This table summarizes calculated values of density of states near the Fermi level and mean nearest-neighbour distance for 12 films that contain zirconium. Each value comes from PBEsol, as implemented in GPAW.

| crystal | crystal structure | film | DOS within 0.2 eV of the Fermi level (states/eV per atom) | mean nearest-neighbour distance (Å) |
|---|---|---|---|---|
| ZrB12(001) | Fm-3m | 7.4 Å | 0.222 | 1.7408 |
| ZrTiMo2C4(010) | C2/m | 6.2 Å | 0.549 | 2.0518 |
| ZrVC2(110) | P4/mmm | 6.7 Å | 0.360 | 2.1172 |
| ZrN(10-10) | NiAs type | 8.2 Å | 0.381 | 2.2193 |
| Zr2Hf3C5(010) | Immm | 9.3 Å | 0.160 | 2.2672 |
| ZrTiSi3Ge(100) | C2 | 8.7 Å | 0.489 | 2.5333 |
| ZrSiGe(001) | C2/c | 4.5 Å | 0.683 | 2.5510 |
| ZrSi(001) | Pnma | 10.6 Å | 0.692 | 2.5623 |
| Zr2Si(101) | I4/mcm | 10.3 Å | 0.791 | 2.7135 |
| ZrTi3(0001) | P6_3/mmc | 9.4 Å | 1.605 | 2.7749 |
| Zr3Hf(0001) | P6_3/mmc | 5.1 Å | 1.630 | 2.9163 |
| Zr9Tl2Cd(111) | – | 8 Å, Tl at the surface | 1.739 | 3.0385 |

Among these crystals, Zr9Tl2Cd(111) has the largest mean nearest-neighbour distance, at 3.0385 Å, while ZrB12(001) has the smallest, at 1.7408 Å. A higher density of states near the Fermi level generally goes along with a larger mean nearest-neighbour distance in this set. An example of an exception is provided by ZrTiMo2C4(010) and Zr2Hf3C5(010). The density of states near the Fermi level is higher for ZrTiMo2C4(010) (0.549 states/eV per atom) than for Zr2Hf3C5(010) (0.160 states/eV per atom), but the mean nearest-neighbour distance is smaller for ZrTiMo2C4(010), at 2.0518 Å against 2.2672 Å.